# Table of lattice parameter a and minimum optical phonon frequency for crystals of the Cu3Au type

We now look at 15 crystals of the Cu3Au type. Their lattice parameter a and minimum optical phonon frequency, as given below, come from PET-OMAD-S calculations carried out in UPET 0.3.1.

```
crystal  a (Å)  min. optical phonon at Γ (cm⁻¹)
CaTl3     4.76                            51.98
LuTl3     4.66                            54.66
LuIn3     4.53                            83.06
ScIn3     4.45                            89.85
Mg3Sn     4.43                           152.33
Au3Pb     4.28                            43.44
NaGe3     4.22                           -91.60
Cd3Pd     4.16                           106.74
TaAg3     4.08                            89.61
ZrGa3     4.05                           107.22
TaW3      4.04                            88.66
HgPt3     4.00                           102.85
TiRh3     3.80                           168.69
NbCo3     3.59                           201.37
Ni3Ge     3.52                           172.97
```

- There is a general tendency for the minimum optical phonon frequency to be lower in crystals whose lattice parameter a is larger.
- Not every pair follows this. Although Mg3Sn has a larger lattice parameter a than TaW3 (4.43 Å against 4.04 Å), its minimum optical phonon frequency is higher (152.33 cm⁻¹ against 88.66 cm⁻¹).
- For the lattice parameter a, the two extremes are CaTl3, at 4.76 Å, and Ni3Ge, at 3.52 Å.

Some of the phonon frequencies in the table are listed as negative numbers. By convention, these are imaginary frequencies, and their presence means the structure is not stable as it stands.